Listed here are the density and volume per atom of 10 crystals of three elements, as obtained from PBEsol calculations run in Quantum ESPRESSO 7.5. One column, the mean atomic mass, comes from the formula rather than from the calculations.

| crystal | structure | density (g/cm³) | mean atomic mass (u) | volume per atom (Å³) |
|---|---|---|---|---|
| Ta4Nb3C7 | R-3m | 11.754 | 78 | 10.96 |
| Ca4PtO6 | R-3c | 5.424 | 41 | 12.56 |
| K2W3O9 | P-3m1 | 7.315 | 55 | 12.55 |
| TaVN | P4/nmm | 11.998 | 82 | 11.34 |
| In3AgO2 | R-3m | 6.403 | 81 | 20.93 |
| Hf2TiN3 | R32 | 11.200 | 74 | 11.04 |
| TaSiGe | I4mm | 10.317 | 94 | 15.11 |
| LaTiO3 | P3m1 | 6.054 | 47 | 12.88 |
| In5As3P2 | R3m | 5.288 | 86 | 27.03 |
| InAuSe2 | R3m | 8.891 | 117 | 21.93 |

Of the crystals in the table, In5As3P2 has the largest volume per atom (27.03 Å³) and Ta4Nb3C7 the smallest (10.96 Å³). Crystals with a larger volume per atom mostly have a lower density. One exception is InAuSe2. Its volume per atom is larger than that of Ca4PtO6 (21.93 Å³ against 12.56 Å³), and still its density, at 8.891 g/cm³, is higher than that of Ca4PtO6, at 5.424 g/cm³. Density equals mean atomic mass over volume per atom. For InAuSe2 the volume per atom is larger than for Ca4PtO6, yet its atoms are heavier on average (117 u against 41 u), and this is why InAuSe2 ends up the denser of the two. If we separate the 3 crystals that contain indium from the rest, their mean volume per atom is 23.30 Å³, against 12.35 Å³ for the rest.